This table gives the elastic constant C33, elastic constant C11 and density of 13 crystals of space group P3m1. The values come from SevenNet-0 calculations run in SevenNet. The mean atomic mass is not a result of the calculations. It follows from the formula.

```
crystal      C33 (GPa)  C11 (GPa)  density (g/cm³)  mean atomic mass (u)
AlGaInN3        329.18      281.1              5.5                 42.26
TaWMoN3         727.66      505.3             13.2                 83.79
AgPt2Ru         263.61      305.9             15.8                149.78
AlGa2Sb3         69.34       67.3              4.9                 88.62
ZnSnO2           40.03       81.0              5.5                 54.02
LaYO3           146.00      194.4              6.0                 55.16
Si3Ge5Sn2        99.73       78.1              4.6                 68.48
Zn2SeS          111.24       98.4              4.6                 60.45
BaSnCO          116.08      111.3              5.8                 71.01
ZrHfTiPb3O9     181.22      194.9              8.4                 72.21
Zn2TeSe          83.29       66.0              5.3                 84.33
TiTaNb2Co8      294.95      295.1              9.7                 73.84
ZnInNiSb        112.71       88.1              7.6                 90.16
```

The elastic constant C11 ranges from 66.0 GPa for Zn2TeSe to 505.3 GPa for TaWMoN3. In most cases, the crystal with the higher elastic constant C33 also has the higher elastic constant C11. Some pairs break this pattern. AlGaInN3 and AgPt2Ru go against this tendency. AlGaInN3 has the higher elastic constant C33 of the two (329.18 GPa against 263.61 GPa). Yet its elastic constant C11 is lower (281.1 GPa against 305.9 GPa). Zn2TeSe and ZnSnO2 form one more exception. With 83.29 GPa, Zn2TeSe has a higher elastic constant C33 than ZnSnO2 with 40.03 GPa. Even so, Zn2TeSe has a lower elastic constant C11, at 66.0 GPa against 81.0 GPa. Split the table by whether the crystals contain zinc. The 4 that do have a mean elastic constant C11 of 83.4 GPa. The others average 225.9 GPa.